# Crystals of space group P3m1 that contain selenium: band gaps

This report covers 10 crystals of space group P3m1 that contain selenium. Their band gaps were obtained from WC calculations carried out with FLEUR. The crystal structures were relaxed beforehand with PBEsol, a different method from the one used for these values. We list the mean atomic mass as well, but it is fixed by the formula and not computed in these runs.

```
crystal      band gap (eV)  mean atomic mass (u)
Hg2TeSe              0.000                   152
Zn3HgTe2SeS          0.000                    95
ZnHgSe2              0.000                   106
Cd4TeSeS2            0.000                    90
BaTiSe3              0.501                    84
ZnPbSeS              0.700                    96
Pb2SeS               1.048                   131
BeCdTeSe             1.185                    82
Be5CdSe6             1.406                    53
ZnBeSe2              2.168                    58
```

The 3 crystals that contain beryllium have a mean band gap of 1.586 eV, the others one of 0.321 eV. A lower mean atomic mass is usually found in the crystals with a larger band gap, although not in every case. Compare Pb2SeS with Cd4TeSeS2. Although Pb2SeS has a larger band gap (1.048 eV versus 0.000 eV), its mean atomic mass is higher (131 u versus 90 u).